### Density and volume per atom for a set of crystals that contain sulfur

Listed here are 9 crystals that contain sulfur with their density and volume per atom, calculated with PBE in the unnamed plane-wave code. Unlike the other columns, the mean atomic mass comes from the formula, not from the calculations.

| crystal | density (g/cm³) | mean atomic mass (u) | volume per atom (Å³) |
|---|---|---|---|
| W2S (P6_3/mmc) | 14.7 | 133.25 | 15.0 |
| Mg2SO (R-3m) | 2.9 | 24.17 | 13.6 |
| LiS3 (P6/mmm) | 2.0 | 25.78 | 20.9 |
| Bi3S (Fm-3m) | 10.0 | 164.75 | 27.5 |
| BeCd3S2 (I4/mmm) | 4.3 | 68.39 | 26.7 |
| ZrS2 (fluorite) | 4.2 | 51.78 | 20.5 |
| Zr3SeS2 (Cmmm) | 5.1 | 69.46 | 22.7 |
| Be6S (I4/mmm) | 2.1 | 12.30 | 9.8 |
| ScGa5S (P4/mmm) | 5.1 | 60.80 | 19.9 |

The volume per atom ranges from 9.8 Å³ for Be6S to 27.5 Å³ for Bi3S. The mean atomic mass and the volume per atom tend to rise together. The tendency does not hold for W2S and LiS3. Although the mean atomic mass of W2S is higher (133.25 u against 25.78 u), its volume per atom is smaller (15.0 Å³ against 20.9 Å³).